## Films that contain fluorine: mean nearest-neighbour distance and surface energy

This section reports mean nearest-neighbour distance and surface energy of 12 films that contain fluorine, computed with PET-OMAD-S in UPET 0.3.1.

| crystal | crystal structure | film | mean nearest-neighbour distance (Å) | surface energy (J/m²) |
|---|---|---|---|---|
| BaCuSbF(100) | P4/nmm | 4.5 Å | 2.527 | 0.413 |
| PbF2(010) | Pnma | 5.8 Å | 2.377 | 0.364 |
| CdF2(110) | fluorite | 3.9 Å | 2.221 | 0.496 |
| YF3(10-10) | P-3m1 | 13.6 Å | 2.203 | 0.379 |
| ZrNF(001) | P2_1/c | 10.6 Å | 2.073 | 2.139 |
| Cs2NiF6(110) | Fm-3m | 9.4 Å | 2.069 | 0.149 |
| Rb2NiF6(110) | Fm-3m | 8.9 Å | 2.033 | 0.171 |
| RbNaTiF6(110) | F-43m | 9.0 Å | 2.013 | 0.292 |
| K2SiF6(110) | Fm-3m | 11.4 Å | 1.943 | 0.170 |
| MgF2(001) | Pa-3 | 5.0 Å | 1.925 | 0.791 |
| PdF4(100) | I4_1md | 13.2 Å | 1.890 | 0.648 |
| LiAuF6(10-10) | R-3 | 5.8 Å | 1.834 | 0.534 |

No clear relation between the mean nearest-neighbour distance and the surface energy is apparent in this table. A similar mean nearest-neighbour distance does not imply a similar surface energy: ZrNF(001) and Cs2NiF6(110) have mean nearest-neighbour distances of 2.073 Å and 2.069 Å, but surface energies of 2.139 J/m² and 0.149 J/m².